Below, the table shows the elastic constant C11 and formation energy of 14 crystals of two elements, as we calculate them with PBE+D3(BJ) in GPAW 26.7.0.

```
crystal             C11 (GPa)  formation energy (eV/atom)
MgCl2 (R-3m)            73.46                       -2.02
WS2 (P6_3/mmc)         254.15                       -0.96
BiI3 (P-31m)            24.69                       -0.80
ZnSe (zinc blende)      86.66                       -0.66
AlP (zinc blende)      130.40                       -0.59
SnS2 (Fd-3m)            68.77                       -0.55
AsI3 (R-3)              36.38                       -0.54
GaN (zinc blende)      267.03                       -0.49
GaP (zinc blende)      132.27                       -0.39
GaTe (P6_3/mmc)         72.96                       -0.31
GaTe (P6_3mc)           73.28                       -0.31
InTe (P6_3/mmc)         52.12                       -0.27
Bi2Te3 (R-3m)           75.48                       -0.22
BiTe (P-3m1)            77.27                       -0.19
```

In this table, the elastic constant C11 and the formation energy show no clear relation. The mean formation energy is -0.26 eV/atom for the 5 crystals that contain tellurium, compared with -0.78 eV/atom for the rest of the table. BiTe has the highest formation energy in the table (-0.19 eV/atom), and MgCl2 has the lowest formation energy (-2.02 eV/atom).